## Calculated mean nearest-neighbour distance and surface energy for films that contain oxygen

We calculated the mean nearest-neighbour distance and surface energy for 19 films that contain oxygen, using MACE-MPA-0 in MACE 0.3.16, and collected the results in the table that follows.

| crystal | crystal structure | film | mean nearest-neighbour distance (Å) | surface energy (J/m²) |
|---|---|---|---|---|
| Li2NbSbO6(010) | Amm2 | 13.3 Å | 1.927 | 0.18 |
| LaClO(100) | P4/nmm | 4.1 Å | 2.502 | 0.42 |
| Ba2SnO4(001) | I4/mmm | 19.9 Å | 2.279 | 0.52 |
| SrCeO3(11-20) | P3m1 | 3.9 Å | 2.162 | 0.70 |
| Ta2O5(001) | C2/m | 13.8 Å | 1.905 | 0.81 |
| SiGeO4(001) | P2_1/c | 4.7 Å | 1.662 | 0.82 |
| SrSb2O6(10-11) | P-31m | 14.0 Å | 2.053 | 0.88 |
| Y2O3(010) | Pccn | 6.1 Å | 2.209 | 0.90 |
| GeSnO4(010) | P2_1/c | 9.3 Å | 1.909 | 0.96 |
| AlPO4(001) | P2_1 | 13.4 Å | 1.576 | 0.98 |
| TaFeO4(001) | P2_1/c | 10.2 Å | 1.934 | 1.06 |
| MgO(11-20) | P6_3/mmc | 7.0 Å | 1.996 | 1.10 |
| SnO2(100) | rutile | 4.8 Å | 2.039 | 1.10 |
| TiO(10-11) | P-62m | 9.5 Å | 1.981 | 1.14 |
| HfO2(001) | I4_1/amd | 10.5 Å | 2.072 | 1.24 |
| HfTiO4(100) | C2/m | 18.3 Å | 1.918 | 1.46 |
| SiO2(001) | C2/c | 13.7 Å | 1.598 | 1.94 |
| ZrO2(010) | P2_1/c | 5.2 Å | 2.003 | 2.11 |
| TaNO(010) | P2_1/c | 7.5 Å | 1.961 | 2.56 |

If you run down the column, LaClO(100) has the largest mean nearest-neighbour distance at 2.502 Å, and AlPO4(001) has the smallest at 1.576 Å. Knowing the mean nearest-neighbour distance of a crystal here doesn't tell you much about its surface energy, since the two aren't related in any obvious way. For MgO(11-20) and TaNO(010) the mean nearest-neighbour distance barely differs (1.996 Å, 1.961 Å), whereas the surface energy clearly does (1.10 J/m², 2.56 J/m²).